Here we compare 11 crystals of space group Cm in terms of their density of states near the Fermi level, volume per atom and density. The values were computed with PBE, using VASP. The mean atomic mass is included for reference. It comes from the formula, not from the calculations.

```
crystal      DOS within 0.2 eV of the Fermi level (states/eV per atom)  volume per atom (Å³)  mean atomic mass (u)  density (g/cm³)
Si3C2                                                             0.15                11.973                    22             3.00
AlBAs2                                                            0.15                18.389                    47             4.24
NbVWO6                                                            0.49                11.815                    47             6.62
FeNi                                                              0.79                11.340                    57             8.39
ZnFePBr                                                           0.61                18.740                    58             5.14
Al5Cu2Ag2Rh                                                       0.26                15.778                    58             6.11
W2MoSi4Ge2                                                        0.13                14.239                    80             9.35
GaBSb2                                                            0.39                20.459                    81             6.58
InAg2                                                             0.26                19.726                   110             9.28
Nb3Te5Se                                                          0.61                25.261                   111             7.27
NbW2Mo2                                                           0.47                16.328                   130            13.27
```

The density of states near the Fermi level is highest for FeNi (0.79 states/eV per atom) and lowest for W2MoSi4Ge2 (0.13 states/eV per atom). No clear connection between the mean atomic mass and the density of states near the Fermi level emerges from these data. FeNi and Al5Cu2Ag2Rh have almost equal mean atomic mass, 57 u and 58 u, yet their density of states near the Fermi level is quite different: 0.79 states/eV per atom for the first and 0.26 states/eV per atom for the second.

Whether every crystal listed here can be made is not something these calculations can answer, and some are known only on paper.